Using r2SCAN calculations run in GPAW 26.7.0, the lattice parameter a and minimum direct gap were determined for 12 crystals of space group Pm-3m that contain oxygen. The results are shown below. Of the quantities in the table, the mean atomic mass is the one that follows from the formula rather than from a calculation.

| crystal | mean atomic mass (u) | a (Å) | minimum direct gap (eV) |
|---|---|---|---|
| K3AuO | 66.05 | 5.2181 | 0.78 |
| Na3ClO | 24.08 | 4.4777 | 2.70 |
| Li3ClO | 14.45 | 3.8765 | 5.56 |
| Ca3GeO | 41.77 | 4.7156 | 0.27 |
| Mg3ZnO4 | 25.29 | 4.2270 | 4.28 |
| K3IO | 52.04 | 5.2931 | 1.62 |
| Rb3AuO | 93.87 | 5.5113 | 0.37 |
| Ca3PbO | 68.69 | 4.8448 | 0.24 |
| Ca3SnO | 50.99 | 4.8268 | 0.19 |
| K3BrO | 42.64 | 5.1881 | 1.38 |
| Ca3SiO | 32.86 | 4.7063 | 0.22 |
| Ca3ZnO4 | 31.20 | 4.6908 | 1.79 |

The two ends of the range in lattice parameter a are marked by Rb3AuO, with 5.5113 Å, and by Li3ClO, with 3.8765 Å. Sorting the crystals by mean atomic mass reveals a general tendency for the lattice parameter a to be larger where the mean atomic mass is higher. Comparing Ca3PbO with K3IO shows a departure from the tendency: Ca3PbO has the higher mean atomic mass (68.69 u versus 52.04 u) but the smaller lattice parameter a (4.8448 Å versus 5.2931 Å). Separating the table into the 3 crystals that contain potassium and the rest gives mean values of the lattice parameter a of 5.2331 Å and 4.6530 Å respectively. For Ca3SiO 4.7063 Å, Ca3GeO 4.7156 Å, Ca3SnO 4.8268 Å, Ca3PbO 4.8448 Å, each step down the group of the varying element raises the lattice parameter a.